Computed values for crystals with the cubic Laves structure: lattice parameter a and formation energy

This table collects the calculated lattice parameter a and formation energy of 9 crystals with the cubic Laves structure. All values come from SevenNet-0 calculations carried out in SevenNet 0.13.0.

```
crystal  a (Å)  formation energy (eV/atom)
KP2      7.716                       0.052
Au2Pb    8.116                      -0.082
TaRu2    7.200                      -0.154
KPb2     9.613                      -0.197
GdCd2    8.412                      -0.284
ThNi2    7.313                      -0.404
HfFe2    7.000                      -0.418
SrPt2    7.895                      -0.863
LaPt2    7.864                      -1.089
```

No clear pattern links the formation energy to the lattice parameter a in these data. At 9.613 Å, the lattice parameter a of KPb2 is the largest in the table. The lattice parameter a of HfFe2, at 7.000 Å, is the smallest.